## Films that contain aluminium: minimum direct gap and mean nearest-neighbour distance

Calculations with PBEsol in VASP gave the minimum direct gap and mean nearest-neighbour distance of 7 films that contain aluminium. The table shows the results.

| crystal | crystal structure | film | minimum direct gap (eV) | mean nearest-neighbour distance (Å) |
|---|---|---|---|---|
| Al5SbAs3P(010) | Cm | 8.1 Å | 1.1 | 2.4251 |
| AlInP2(11-20) | P3m1 | 4.0 Å | 2.1 | 2.3511 |
| Al2AsP(11-20) | P3m1 | 3.9 Å | 2.2 | 2.3299 |
| Sc5Al3Ga2N10(11-20) | – | 8 Å, Ga at the surface | 0.7 | 2.0461 |
| Y3AlO6(010) | Cm | 6.9 Å | 3.1 | 2.0001 |
| AlN(110) | zinc blende | 12.4 Å | 2.9 | 1.8590 |
| LiAlO2(11-20) | R-3m | 5.6 Å | 3.5 | 1.8469 |

Crystals with a larger mean nearest-neighbour distance mostly have a smaller minimum direct gap. AlInP2(11-20) and Sc5Al3Ga2N10(11-20) go against this trend. AlInP2(11-20) has the larger mean nearest-neighbour distance of the two, 2.3511 Å against 2.0461 Å. Yet its minimum direct gap is larger: 2.1 eV against 0.7 eV. Of all crystals here, Al5SbAs3P(010) has the largest mean nearest-neighbour distance, with 2.4251 Å. At the other end is LiAlO2(11-20), with 1.8469 Å.